### Work function and density of states near the Fermi level for films with (0001) faces

The following 7 films with (0001) faces are listed with their work function and density of states near the Fermi level, as calculated in VASP with PBE.

| crystal | crystal structure | film | work function (eV) | DOS within 0.2 eV of the Fermi level (states/eV per atom) |
|---|---|---|---|---|
| CoCu2(0001) | P-3m1 | 12.7 Å | 4.849 | 0.86 |
| In2Tl3(0001) | – | 14 Å, In at the surface | 3.738 | 0.56 |
| Co(0001) | P6_3/mmc | 18.2 Å | 4.921 | 0.90 |
| GaMoSi(0001) | P3_212 | 8.8 Å | 4.081 | 0.67 |
| Zn(0001) | hcp | 4.9 Å | 4.343 | 0.29 |
| Ir(0001) | hcp | 15.6 Å | 5.567 | 1.31 |
| RhRu(0001) | – | 9 Å, Rh at the surface | 5.110 | 1.25 |

The table shows a tendency toward a higher density of states near the Fermi level in crystals with a larger work function. The tendency does not hold for Zn(0001) and In2Tl3(0001). Although the work function of Zn(0001) (4.343 eV) is larger than that of In2Tl3(0001) (3.738 eV), its density of states near the Fermi level (0.29 states/eV per atom) is lower than that of In2Tl3(0001) (0.56 states/eV per atom). The density of states near the Fermi level of Ir(0001), 1.31 states/eV per atom, is the highest in the table. That of Zn(0001), 0.29 states/eV per atom, is the lowest.